**Computed band gap, density and volume per atom across crystals of four elements**

Here we compare band gap, density and volume per atom for 18 crystals of four elements. The values come from calculations with HSE06, run in the unnamed code. The mean atomic mass is not a calculated result. It follows from the formula.

<table>
<tr><th>crystal</th><th>structure</th><th>band gap (eV)</th><th>density (g/cm³)</th><th>volume per atom (Å³)</th><th>mean atomic mass (u)</th></tr>
<tr><td>Ni2Ir2SiGe</td><td>P4mm</td><td>0.0</td><td>13.3</td><td>12.56</td><td>100</td></tr>
<tr><td>AlCu2AgTe4</td><td>I-42m</td><td>0.0</td><td>5.8</td><td>27.85</td><td>97</td></tr>
<tr><td>Ca2GaAgTe4</td><td>I-42m</td><td>2.1</td><td>4.2</td><td>37.58</td><td>96</td></tr>
<tr><td>Ti2Pd3WGe3</td><td>Amm2</td><td>0.0</td><td>9.9</td><td>15.26</td><td>91</td></tr>
<tr><td>ZrTiW2N2</td><td>Amm2</td><td>0.0</td><td>11.4</td><td>12.95</td><td>89</td></tr>
<tr><td>ZnCd2Hg2S5</td><td>Cm</td><td>1.4</td><td>5.8</td><td>24.45</td><td>85</td></tr>
<tr><td>Sc2FeGe2Sn4</td><td>I4/mmm</td><td>0.0</td><td>6.7</td><td>21.02</td><td>85</td></tr>
<tr><td>Ni7Cu4PdSn4</td><td>Pmmm</td><td>0.0</td><td>9.7</td><td>13.37</td><td>78</td></tr>
<tr><td>ZrTaAlC</td><td>P6_3mc</td><td>0.0</td><td>8.3</td><td>15.54</td><td>78</td></tr>
<tr><td>GaAg2BSe4</td><td>I-4</td><td>1.9</td><td>5.8</td><td>22.07</td><td>77</td></tr>
<tr><td>Zr3Al3Cu2Pt</td><td>P-62m</td><td>0.0</td><td>7.4</td><td>16.95</td><td>75</td></tr>
<tr><td>MgAg2SiSe4</td><td>I-42m</td><td>1.8</td><td>4.8</td><td>25.38</td><td>73</td></tr>
<tr><td>Ta2NbVN4</td><td>Pmm2</td><td>0.0</td><td>11.5</td><td>10.14</td><td>70</td></tr>
<tr><td>SrCu4PbO4</td><td>I-4m2</td><td>2.4</td><td>6.8</td><td>14.97</td><td>61</td></tr>
<tr><td>YInCO</td><td>P6_3mc</td><td>2.0</td><td>6.2</td><td>15.54</td><td>58</td></tr>
<tr><td>Al2InFe3Co6</td><td>Immm</td><td>0.0</td><td>7.7</td><td>12.45</td><td>57</td></tr>
<tr><td>TiRu2MoN4</td><td>P3m1</td><td>0.0</td><td>8.4</td><td>9.89</td><td>50</td></tr>
<tr><td>Zn4SiGe3O12</td><td>R3</td><td>4.1</td><td>6.3</td><td>9.19</td><td>35</td></tr>
</table>

Density and volume per atom tend to move in opposite directions. Where the density is higher, the volume per atom is mostly smaller. Not every crystal fits. Ti2Pd3WGe3 has a higher density than Zn4SiGe3O12 (9.9 g/cm³ against 6.3 g/cm³), but a larger volume per atom (15.26 Å³ against 9.19 Å³). Density depends on two things: mean atomic mass and volume per atom. For Ti2Pd3WGe3, the volume per atom is larger than for Zn4SiGe3O12. Its atoms, however, are heavier on average, 91 u against 35 u. That makes Ti2Pd3WGe3 the denser crystal. Volume per atom spans from 9.19 Å³ for Zn4SiGe3O12 to 37.58 Å³ for Ca2GaAgTe4. So Ca2GaAgTe4 has the largest volume per atom and Zn4SiGe3O12 the smallest volume per atom.